Below are 9 films that contain silver. For each one the table gives the ionisation energy, band gap and surface energy, as calculated with PBEsol in GPAW.

| crystal | crystal structure | film | ionisation energy (eV) | band gap (eV) | surface energy (J/m²) |
|---|---|---|---|---|---|
| Al3Cu2AgO6(100) | C2/m | 6.5 Å | 5.57 | 0.26 | 2.9 |
| TlAgSe2(11-20) | R3m | 4.3 Å | 5.57 | 0.97 | 0.2 |
| GaAgTeSe(010) | Cc | 8.6 Å | 5.36 | 1.28 | 0.3 |
| Ag2Se(100) | P2_12_12_1 | 6.7 Å | 5.17 | 0.45 | 0.4 |
| AlGaAg2As2I2(100) | C2 | 12.3 Å | 5.05 | 0.92 | 0.4 |
| Li2AgCl3(010) | Immm | 5.2 Å | 5.98 | 3.10 | 0.2 |
| NaAgH2F4(010) | C2/m | 7.0 Å | 5.90 | 2.77 | 0.2 |
| AgCl(110) | rock salt | 15.4 Å | 5.51 | 0.80 | 0.4 |
| Ag3PS4(100) | Pmn2_1 | 7.5 Å | 5.71 | 2.06 | 0.3 |

There is a general tendency for the band gap to be larger in crystals whose ionisation energy is higher. Exceptions exist. For Al3Cu2AgO6(100), the ionisation energy is 5.57 eV and the band gap 0.26 eV, for AlGaAg2As2I2(100) they are 5.05 eV and 0.92 eV, so the ionisation energy of Al3Cu2AgO6(100) is higher while its band gap is smaller.